### A table of density and lattice parameter a for crystals of space group I-43m that contain selenium

We calculated the density and lattice parameter a of 7 crystals of space group I-43m that contain selenium with PET-OMat-S in UPET 0.3.1 and list the results below.

| crystal | density (g/cm³) | a (Å) |
|---|---|---|
| Na3PSe4 | 3.435 | 7.3807 |
| Na3NbSe4 | 3.718 | 7.5285 |
| Na3TaSe4 | 4.381 | 7.5413 |
| Na3SbSe4 | 3.894 | 7.5602 |
| VTl3Se4 | 6.569 | 7.9129 |
| NbTl3Se4 | 6.495 | 8.0539 |
| TaTl3Se4 | 7.002 | 8.0745 |

Among these crystals, the density is highest for TaTl3Se4 (7.002 g/cm³) and lowest for Na3PSe4 (3.435 g/cm³). Crystals with a higher density tend to have a larger lattice parameter a as well. Compared with Na3SbSe4, Na3TaSe4 has a higher density (4.381 g/cm³ against 3.894 g/cm³) but a smaller lattice parameter a (7.5413 Å against 7.5602 Å), contrary to the trend. Along the series VTl3Se4 6.569 g/cm³, NbTl3Se4 6.495 g/cm³, TaTl3Se4 7.002 g/cm³, only one element changes, moving down a group, but the density does not change in one direction.